Here 6 films that contain sulfur appear with their band gap, ionisation energy and electron affinity, each computed with PBE+D3 using GPAW 26.7.0. All structures were relaxed with PBE before these calculations.

<table>
<tr><th>crystal</th><th>crystal structure</th><th>film</th><th>band gap (eV)</th><th>ionisation energy (eV)</th><th>electron affinity (eV)</th></tr>
<tr><td>BaSeS(010)</td><td>Cc</td><td>4.9 Å</td><td>1.7</td><td>5.3</td><td>3.59</td></tr>
<tr><td>Zn2SeS(10-10)</td><td>P6_3mc</td><td>10.3 Å</td><td>1.4</td><td>5.6</td><td>4.21</td></tr>
<tr><td>Si2SO3(001)</td><td>–</td><td>7 Å, S at the surface</td><td>2.9</td><td>7.1</td><td>4.18</td></tr>
<tr><td>SnS2(110)</td><td>I-42d</td><td>10.8 Å</td><td>1.5</td><td>6.2</td><td>4.70</td></tr>
<tr><td>CdS(10-10)</td><td>wurtzite</td><td>18.2 Å</td><td>1.3</td><td>6.0</td><td>4.69</td></tr>
<tr><td>ZnS(11-20)</td><td>wurtzite</td><td>5.8 Å</td><td>2.8</td><td>6.3</td><td>3.52</td></tr>
</table>

The table shows a tendency for the electron affinity to decrease as the band gap increases. Si2SO3(001) and BaSeS(010) go against this tendency: Si2SO3(001) has the larger band gap (2.9 eV against 1.7 eV), yet its electron affinity is larger (4.18 eV against 3.59 eV). The band gap ranges from 1.3 eV for CdS(10-10) to 2.9 eV for Si2SO3(001).